Here the calculated mean nearest-neighbour distance and formation energy are shown for 7 crystals of space group P-3m1. The values come from PBE+D3(BJ) calculations carried out in Quantum ESPRESSO 7.5.

```
crystal   mean nearest-neighbour distance (Å)  formation energy (eV/atom)
MgH2O2                                   1.20                     -1.7854
Ca2NCl                                   2.55                     -1.6897
MgB2Cl8                                  1.91                     -1.1102
Ca2HN                                    2.44                     -0.8430
Al2SeS                                   2.38                     -0.7803
InCuI4                                   2.93                     -0.5038
Bi3Te2Se                                 3.03                     -0.2240
```

Across most of the table, the crystals with a larger mean nearest-neighbour distance are also the ones with a higher formation energy. Al2SeS and Ca2NCl are one counterexample. The mean nearest-neighbour distance of Ca2NCl (2.55 Å) is larger than that of Al2SeS (2.38 Å), but the formation energy of Ca2NCl (-1.6897 eV/atom) is lower than that of Al2SeS (-0.7803 eV/atom).